Results for films that contain selenium: mean nearest-neighbour distance, surface energy, band gap and density of states near the Fermi level

The table lists the mean nearest-neighbour distance, surface energy, band gap and density of states near the Fermi level of 8 films that contain selenium, which I calculated with PBE in VASP 6.6.1.

| crystal | crystal structure | film | mean nearest-neighbour distance (Å) | surface energy (J/m²) | band gap (eV) | DOS within 0.2 eV of the Fermi level (states/eV per atom) |
|---|---|---|---|---|---|---|
| CdSe(001) | rock salt | 8.6 Å | 2.8195 | 0.23 | 0.0 | 0.2 |
| PdTeSe(010) | P2_1/c | 6.4 Å | 2.6043 | 0.29 | 0.0 | 0.5 |
| AgSnTeSe(11-20) | R3m | 4.2 Å | 2.6912 | 0.22 | 0.0 | 0.6 |
| PdSe2(111) | Pa-3 | 7.2 Å | 2.5168 | 0.57 | 0.0 | 0.7 |
| FeCo2Se4(001) | C2/m | 10.7 Å | 2.2704 | 0.93 | 0.0 | 0.9 |
| Nb2Se3(010) | P2_1/m | 3.4 Å | 2.5235 | 0.60 | 0.0 | 1.1 |
| CoPdSeO(11-20) | R3m | 4.8 Å | 2.0121 | 0.55 | 0.0 | 1.1 |
| MnFeSe2(11-20) | P-3m1 | 3.8 Å | 2.5136 | 0.25 | 0.0 | 1.1 |

Of all entries, CdSe(001) shows the largest mean nearest-neighbour distance, at 2.8195 Å, while the smallest mean nearest-neighbour distance belongs to CoPdSeO(11-20), at 2.0121 Å. In general, where the mean nearest-neighbour distance is larger, the density of states near the Fermi level tends to be lower. An exception to this tendency: Nb2Se3(010) has a mean nearest-neighbour distance of 2.5235 Å, above the 2.2704 Å of FeCo2Se4(001), but its density of states near the Fermi level (1.1 states/eV per atom) is higher than that of FeCo2Se4(001) (0.9 states/eV per atom).